## Calculated distance to the site's neighbours and maximum atomic spin moment of point defects in crystals that contain zinc

This table reports calculated distance to the site's neighbours and maximum atomic spin moment for 11 point defects in crystals that contain zinc. The calculations were made with LDA in VASP.

```
crystal    crystal structure                      defect  mean distance to neighbours (Å)  max. spin moment of an atom (μB)
MgZnO2                 P-4m2  Ag-doped, cell of 32 atoms                            2.167                              0.30
MgZnSi2O6                 R3  In-doped, cell of 40 atoms                            2.095                              0.08
Mg2Zn3O5                  Cm  Cu-doped, cell of 30 atoms                            1.957                              0.55
ScZnAlO4                 R3m  Ti-doped, cell of 28 atoms                            2.042                              0.71
Mg3Zn2O5                C2/m  Cu-doped, cell of 30 atoms                            2.106                              0.57
Mg3Zn5O8                Amm2                      20% Ni                            1.918                              1.47
Zn2GeSnO6                 R3                      25% Li                            1.936                              0.09
CsZnBP2O8                P-1  Ge-doped, cell of 26 atoms                            1.744                              0.20
MgZn2O3                 P3m1                    12.5% Ni                            1.930                              1.48
MgZn3O4                 Amm2   N-doped, cell of 32 atoms                            1.940                              0.31
MgZnSe2                  R3m  Bi-doped, cell of 28 atoms                            2.711                              0.30
```

In this table, the maximum atomic spin moment and the distance to the site's neighbours show no clear relation to each other. The distance to the site's neighbours is largest for Bi-doped MgZnSe2 and smallest for Ge-doped CsZnBP2O8, with values of 2.711 Å and 1.744 Å.